For 7 crystals of space group R3m, the mean nearest-neighbour distance, formation energy and density were calculated with PBE. The program used was GPAW. The table below shows the results. Unlike the other columns, the mean atomic mass is fixed by the formula and needs no calculation.

```
crystal     mean nearest-neighbour distance (Å)  mean atomic mass (u)  formation energy (eV/atom)  density (g/cm³)
Ag3Au3Sn2                                 2.914                 144.0                       -0.07            12.05
SiGe2Pb                                   2.516                  95.1                        0.22             5.80
In2GeI3Cl3                                2.687                  87.7                       -0.62             4.02
LaCeZn17                                  2.653                  73.2                       -0.24             7.33
K4BeAsP                                   2.782                  38.8                       -0.41             1.91
AlInO3                                    1.924                  38.0                       -1.83             5.76
ScAlP2                                    2.435                  33.5                       -0.76             2.37
```

Of all crystals in the table, Ag3Au3Sn2 has the highest density and K4BeAsP the lowest. Crystals with a higher density mostly have a higher mean atomic mass as well. This is a tendency, not a strict rule. The tendency does not hold for LaCeZn17 and SiGe2Pb. For LaCeZn17, the density is 7.33 g/cm³ and the mean atomic mass is 73.2 u. For SiGe2Pb, they are 5.80 g/cm³ and 95.1 u. So LaCeZn17 has the higher density but the lower mean atomic mass. At first it may seem odd that SiGe2Pb has the heavier atoms but the lower density. Density, however, is the mean atomic mass divided by the volume per atom. The volume per atom of SiGe2Pb is 27.2 Å³, against 16.6 Å³ for LaCeZn17, and this difference in volume is large enough to decide the comparison. SiGe2Pb and AlInO3 have nearly the same density (5.80 g/cm³ and 5.76 g/cm³), but clearly different mean atomic masses (95.1 u and 38.0 u).